Each row gives the mean nearest-neighbour distance, density of states near the Fermi level and formation energy of one of 9 crystals of space group Cm, as calculated with PBEsol in VASP.

```
crystal     mean nearest-neighbour distance (Å)  DOS within 0.2 eV of the Fermi level (states/eV per atom)  formation energy (eV/atom)
TaNbAl4Ni2                                2.646                                                       0.75                      -0.244
ZnAlRe2Mo2                                2.621                                                       0.56                      -0.043
Ni3AgSn2Sb                                2.527                                                       0.46                      -0.154
CdGe2SnP4                                 2.445                                                       0.37                       0.193
IrTeS                                     2.449                                                       0.25                      -0.298
SiSnPb8                                   2.851                                                       0.24                       0.327
Sn5C3                                     2.265                                                       0.23                       0.914
InBPN                                     1.847                                                       0.18                       0.040
AlWB3                                     1.993                                                       0.10                      -0.014
```

Of all entries, TaNbAl4Ni2 has the highest density of states near the Fermi level, at 0.75 states/eV per atom, and AlWB3 the lowest, at 0.10 states/eV per atom. Where the mean nearest-neighbour distance is larger, the density of states near the Fermi level is mostly higher too. Compare SiSnPb8 with Ni3AgSn2Sb: mean nearest-neighbour distance 2.851 Å against 2.527 Å, density of states near the Fermi level 0.24 states/eV per atom against 0.46 states/eV per atom. The mean nearest-neighbour distance of SiSnPb8 is larger, yet its density of states near the Fermi level is lower. Averaged over the 3 crystals that contain aluminium, the density of states near the Fermi level is 0.47 states/eV per atom. For the remaining crystals it is 0.29 states/eV per atom.